## Calculated change in volume per atom, substitution energy and distance to the site's neighbours of tin-doped crystals that contain nitrogen

For each of 7 tin-doped crystals that contain nitrogen, the table gives the change in volume per atom, substitution energy and distance to the site's neighbours as calculated with PET-OMat-S in UPET.

| crystal | crystal structure | defect | change in volume (%) | substitution energy (eV) | mean distance to neighbours (Å) |
|---|---|---|---|---|---|
| Ag3SeNO3 | R3c | Sn-doped, cell of 32 atoms | -2.24 | -0.6 | 2.012 |
| ScInN2 | P-3m1 | Sn-doped, cell of 36 atoms | 0.15 | 0.1 | 2.253 |
| Sc3InN4 | I4/mmm | Sn-doped, cell of 32 atoms | -0.35 | 0.3 | 2.264 |
| Y3InN4 | I4/mmm | Sn-doped, cell of 32 atoms | 0.16 | 0.4 | 2.400 |
| Ga3In2AsN4 | P1 | Sn-doped, cell of 30 atoms | 2.27 | 1.2 | 2.143 |
| AlGa3As2N2 | P3m1 | Sn-doped, cell of 32 atoms | 2.66 | 1.9 | 2.152 |
| Al2GaN3 | P3m1 | Sn-doped, cell of 24 atoms | 2.32 | 2.5 | 2.057 |

- Of the crystals listed, Sn-doped Al2GaN3 has the highest substitution energy (2.5 eV) and Sn-doped Ag3SeNO3 the lowest substitution energy (-0.6 eV).
- On the whole, a higher substitution energy goes with a larger change in volume per atom.
- Sn-doped Sc3InN4 is an exception: its substitution energy is higher than that of Sn-doped ScInN2 (0.3 eV against 0.1 eV), yet its change in volume per atom is smaller (-0.35 % against 0.15 %).
- Taking the 3 crystals that contain gallium separately gives a mean substitution energy of 1.9 eV, while the remaining crystals average 0.1 eV.

Only neutral defects are included, and their energies are stated relative to the pure elements as the source and sink of atoms.